The table lists the volumes per atom of 15 crystals that contain antimony, calculated with PBEsol in VASP 6.6.1. The mean atomic mass is taken from the formulas. It is not an output of the calculations.

```
crystal           structure  mean atomic mass (u)  volume per atom (Å³)
FeSbO3                  R3m                 45.12                12.027
Al7InSb2As2P4            Cm                 51.31                23.706
Al2In3SbN4               Cm                 57.62                16.092
VBi2SbO8                I-4                 59.89                13.089
GaSbP2                 Pmmn                 63.36                18.919
AlGa6SbAs6               Cm                 72.62                23.530
AlIn3SbP3               R3m                 73.27                26.113
Sc2Al2GaSb5              Cc                 82.24                31.165
Ga2In2Sb3As              Cm                101.16                29.925
RhSbSe                P2_13                101.21                19.521
GeSnSb2               I-42d                108.72                25.522
ErNiSb         half-Heusler                115.90                20.415
InAuSb                 Amm2                144.52                24.541
AgSn2Bi2Sb            P-6m2                147.50                26.379
Hg2SbI                 P3m1                162.46                32.083
```

Of all entries, Hg2SbI has the largest volume per atom, at 32.083 Å³, and FeSbO3 the smallest volume per atom, at 12.027 Å³. A higher mean atomic mass mostly goes with a larger volume per atom, though not in every case. The trend does not hold for ErNiSb and AlIn3SbP3, among others: ErNiSb has the higher mean atomic mass of the two (115.90 u against 73.27 u) but a smaller volume per atom (20.415 Å³ against 26.113 Å³). InAuSb and Sc2Al2GaSb5 likewise deviate from the trend. With 144.52 u, the mean atomic mass of InAuSb is higher than the 82.24 u of Sc2Al2GaSb5, but the volume per atom of InAuSb is smaller: 24.541 Å³ against 31.165 Å³. Ga2In2Sb3As and RhSbSe nearly match in mean atomic mass (101.16 u, 101.21 u) but not in volume per atom (29.925 Å³, 19.521 Å³).